This page collects the calculated band gap, density and formation energy of 10 crystals that contain indium, obtained with r2SCAN+D3(BJ) in GPAW 26.7.0.

<table>
<tr><th>crystal</th><th>band gap (eV)</th><th>density (g/cm³)</th><th>formation energy (eV/atom)</th></tr>
<tr><td>In5BiSe9 (Cm)</td><td>1.011</td><td>6.32</td><td>-0.6371</td></tr>
<tr><td>GaIn3TeSe3 (Pm)</td><td>0.673</td><td>5.47</td><td>-0.5866</td></tr>
<tr><td>In2BSb2As (P3m1)</td><td>0.000</td><td>5.82</td><td>0.1080</td></tr>
<tr><td>GaInSeS (R3m)</td><td>1.315</td><td>4.85</td><td>-0.7195</td></tr>
<tr><td>In5BiS9 (Cm)</td><td>1.521</td><td>5.14</td><td>-0.7731</td></tr>
<tr><td>In2AsP (P3m1)</td><td>0.622</td><td>5.24</td><td>-0.3624</td></tr>
<tr><td>Al4Ga2In2Te3Se5 (Pm)</td><td>1.254</td><td>4.61</td><td>-0.6081</td></tr>
<tr><td>In3SbAs2 (P3m1)</td><td>0.000</td><td>5.66</td><td>-0.3003</td></tr>
<tr><td>AlIn2Sb2As (P3m1)</td><td>0.000</td><td>5.24</td><td>-0.2734</td></tr>
<tr><td>Ga7InSe8 (P3m1)</td><td>1.284</td><td>5.10</td><td>-0.6752</td></tr>
</table>

Crystals with a higher formation energy mostly have a smaller band gap. Al4Ga2In2Te3Se5 and In5BiSe9 are an exception. With -0.6081 eV/atom against -0.6371 eV/atom, Al4Ga2In2Te3Se5 has the higher formation energy, yet its band gap of 1.254 eV is larger than the 1.011 eV of In5BiSe9. At 0.1080 eV/atom, the formation energy of In2BSb2As is the highest in the table. At -0.7731 eV/atom, that of In5BiS9 is the lowest. Of the crystals, 3 contain antimony. Their mean formation energy is -0.1552 eV/atom, against -0.6231 eV/atom for the others.